## Volume per atom, effective hole mass and formation energy of crystals that contain phosphorus: Calculated Values

The table lists the volume per atom, effective hole mass and formation energy of 8 crystals that contain phosphorus, calculated with PBEsol in Quantum ESPRESSO.

```
crystal,structure,volume per atom (Å³),hole mass (mₑ),formation energy (eV/atom)
CaP2C,R-3m,26.19,0.21,0.032
In5BP6,Cm,22.47,0.18,-0.123
Al3As2P,P3m1,22.04,0.27,-0.477
Ga3As2P,P3m1,21.82,0.11,-0.326
AlGaInP3,Cm,21.79,0.24,-0.389
AlGa7As5P3,Pm,21.71,0.14,-0.357
Al3Ga2AsP4,Imm2,20.75,0.27,-0.476
AlPO4,I-4,15.49,3.94,-2.701
```

Where the effective hole mass is larger, the formation energy is usually lower. Compare CaP2C with Ga3As2P: the effective hole mass is 0.21 mₑ against 0.11 mₑ, while the formation energy is 0.032 eV/atom against -0.326 eV/atom, so CaP2C has the higher formation energy despite the larger effective hole mass. Averaged over the 5 crystals that contain aluminium, the formation energy is -0.880 eV/atom, against -0.139 eV/atom for the rest. CaP2C has the highest formation energy, 0.032 eV/atom, while AlPO4 has the lowest, -2.701 eV/atom.